Results for crystals of space group Cm: band gap, density and mean nearest-neighbour distance

For this table we calculated the band gap, density and mean nearest-neighbour distance of 12 crystals of space group Cm, using PBE as implemented in Quantum ESPRESSO. Mean atomic masses are taken from the formulas and are not part of the calculated output.

| crystal | band gap (eV) | mean atomic mass (u) | density (g/cm³) | mean nearest-neighbour distance (Å) |
|---|---|---|---|---|
| Sc2SiGeO7 | 4.36 | 27.51 | 3.727 | 1.76 |
| Sc3AlO6 | 3.74 | 25.78 | 3.720 | 1.98 |
| NaSiGeN3 | 2.91 | 27.62 | 3.929 | 1.87 |
| ZnCdSe2 | 0.72 | 83.93 | 5.246 | 2.54 |
| Cd8Te3Se5 | 0.41 | 104.81 | 5.424 | 2.72 |
| Ba4Zn2Bi2AsP | 0.40 | 120.39 | 5.831 | 2.94 |
| Cd3Te2S | 0.22 | 104.08 | 5.283 | 2.69 |
| TiTa4NbC6 | 0.00 | 78.05 | 11.722 | 2.21 |
| BaCaBi2Sb2 | 0.00 | 139.81 | 6.545 | 3.24 |
| GaInSbN | 0.00 | 80.08 | 6.416 | 2.05 |
| Ti7NiSi8 | 0.00 | 38.65 | 4.356 | 2.47 |
| Sc3CoBC3 | 0.00 | 30.08 | 4.340 | 1.88 |

There is a general trend in the table for the band gap to be smaller where the density is higher. The trend does not hold for Cd8Te3Se5 and Sc3CoBC3. Cd8Te3Se5 has a higher density than Sc3CoBC3 (5.424 g/cm³ and 4.340 g/cm³). Its band gap of 0.41 eV is still larger than the 0.00 eV of Sc3CoBC3. Averaged over the 3 crystals that contain scandium, the band gap is 2.70 eV. For the remaining crystals it is 0.52 eV.

Keep in mind that PBE tends to give band gaps below the measured values.